These are my PET-OMat-S+D3(BJ) results from UPET for 13 crystals of space group P-6m2 that contain selenium, listing the elastic constant C11, shear modulus and lattice parameter a of each.

| crystal | C11 (GPa) | shear modulus (GPa) | a (Å) |
|---|---|---|---|
| La2Se2S | 76.31 | 11 | 4.5849 |
| In2TeSe | 54.11 | 12 | 4.1900 |
| GaTlSeS | 70.13 | 14 | 3.8593 |
| InSe | 62.87 | 15 | 4.0464 |
| GaTlTeSe | 58.61 | 15 | 4.0859 |
| GaInSeS | 78.79 | 16 | 3.8127 |
| GaInSe2 | 78.35 | 16 | 3.9032 |
| Ga2TeSe | 78.59 | 17 | 3.9377 |
| Ba3Se2S | 60.23 | 21 | 4.5352 |
| Sr3Se2S | 75.78 | 27 | 4.2716 |
| Ca3Se2S | 94.92 | 33 | 4.0381 |
| WMoTe2Se2 | 156.59 | 35 | 3.3865 |
| WMo3Se2S6 | 208.58 | 38 | 3.1807 |

Of all the entries, La2Se2S comes out with the largest lattice parameter a (4.5849 Å), while the smallest lattice parameter a belongs to WMo3Se2S6 (3.1807 Å). I see a tendency for a higher elastic constant C11 to come with a smaller lattice parameter a, with a few entries that don't follow it. One case that doesn't fit is La2Se2S compared with GaTlTeSe. The elastic constant C11 of La2Se2S is 76.31 GPa and that of GaTlTeSe is 58.61 GPa, but the lattice parameter a of La2Se2S (4.5849 Å) is larger than the 4.0859 Å of GaTlTeSe. The lattice parameter a climbs steadily along Ca3Se2S 4.0381 Å, Sr3Se2S 4.2716 Å, Ba3Se2S 4.5352 Å, where the only change is one element moving down the group. As a caveat, this kind of calculation can't tell which of these crystals can be made, and a few exist only on paper.